The table that follows gathers 11 crystals that contain scandium together with their volume per atom and density. The values are not measured but calculated, with PET-OMat-S as implemented in UPET 0.3.1.

```
crystal             structure  volume per atom (Å³)  density (g/cm³)
Sc3AlInN5                Cmcm                11.305            5.093
LaSc3B4O12                R32                11.400            3.707
Sc3Al3Ga2N8                Pm                12.281            3.949
Sc2ZnSnO6               P-6m2                12.464            4.929
Y2Sc5InN8                Cmmm                12.573            5.196
Sc3AlGa2N6                 Cm                12.649            4.215
Y2Sc2InN5                  Cm                13.173            5.705
Sc2B2SbP3                Fmm2                18.663            3.628
ScNiBi           half-Heusler                20.343            8.506
MgSc4CdS8               F-43m                22.302            3.047
ScFeTe3      cubic perovskite                26.811            5.990
```

Between density and volume per atom the table shows no evident connection. Density follows directly from two quantities: the mean atomic mass and the volume per atom. The former divided by the latter, with u and Å³ as units, gives g/cm³ once multiplied by 1.6605. Among the crystals that contain nitrogen, of which there are 5, the volume per atom averages 12.396 Å³, while among the rest it averages 18.664 Å³. The largest volume per atom in the table belongs to ScFeTe3 and the smallest to Sc3AlInN5.